# Computed values: volume per atom and elastic constant C33 of crystals of space group P3m1

MACE 0.3.16 was used with MACE-MPA-0 to calculate the volume per atom and elastic constant C33 of 13 crystals of space group P3m1. The table gives the results.

\begin{tabular}{lrr}
\hline
crystal & volume per atom (Å³) & C33 (GPa) \\
\hline
TiMnSbAs & 18.90 & 90.6 \\
CoNiCu3Pt & 12.49 & 282.7 \\
Ni2Pd5Si2Ge2 & 15.05 & 128.2 \\
Mg2Cd2SeS3 & 25.78 & 78.6 \\
V3CrMoN5 & 8.92 & 500.4 \\
Si4GeC5 & 10.91 & 504.0 \\
InAgSe2 & 29.29 & 66.5 \\
HgSiAsN & 19.25 & 166.1 \\
Hg2SbBr & 32.31 & 54.5 \\
Fe2CoPd & 12.93 & 265.9 \\
TiSnSe & 21.61 & 27.0 \\
Si4GeC & 17.45 & 193.2 \\
Al3P2N & 17.17 & 208.1 \\
\hline
\end{tabular}

In elastic constant C33, Si4GeC5 leads the table with 504.0 GPa. TiSnSe comes last with 27.0 GPa. In most pairs of crystals, the one with the higher elastic constant C33 has the smaller volume per atom. InAgSe2 is an exception. Its elastic constant C33 is higher than that of TiSnSe, 66.5 GPa against 27.0 GPa. Yet its volume per atom is larger, 29.29 Å³ against 21.61 Å³. Averaged over the 3 crystals that contain selenium, the elastic constant C33 is 57.4 GPa. Averaged over the others, it is 239.4 GPa.